## Band gap and effective electron mass of crystals that contain strontium

The values in the table are computed ones: the band gap and effective electron mass of 11 crystals that contain strontium, from PBE runs in VASP 6.6.1.

\begin{tabular}{lrr}
\hline
crystal & band gap (eV) & electron mass (mₑ) \\
\hline
BaSr2AsP (P4mm) & 1.2 & 0.289 \\
Ba2Sr2TeSe3 (P4/mmm) & 2.0 & 0.399 \\
Sr4Nb2O9 (P-3m1) & 3.0 & 0.826 \\
SrZnNF (P4/nmm) & 1.2 & 0.274 \\
Sr2ZrSnO6 (Pmm2) & 2.4 & 0.315 \\
BaSrCaMgGe2O8 (P3m1) & 3.6 & 0.388 \\
SrZnS2 (R-3m) & 1.9 & 0.190 \\
BaSrHf2O6 (Fm-3m) & 3.6 & 0.479 \\
SrAl2SnO6 (Imm2) & 1.3 & 0.290 \\
SrCuBiSe3 (Cmcm) & 1.1 & 0.273 \\
Sr2GaSbO6 (I4/m) & 1.3 & 0.311 \\
\hline
\end{tabular}

If we split the table into the 6 crystals that contain oxygen and the rest, the mean band gap comes out at 2.5 eV and 1.5 eV respectively. A larger effective electron mass is usually found in the crystals with a larger band gap, although not in every case. Compare SrZnS2 with BaSr2AsP. Although SrZnS2 has a larger band gap (1.9 eV versus 1.2 eV), its effective electron mass is smaller (0.190 mₑ versus 0.289 mₑ).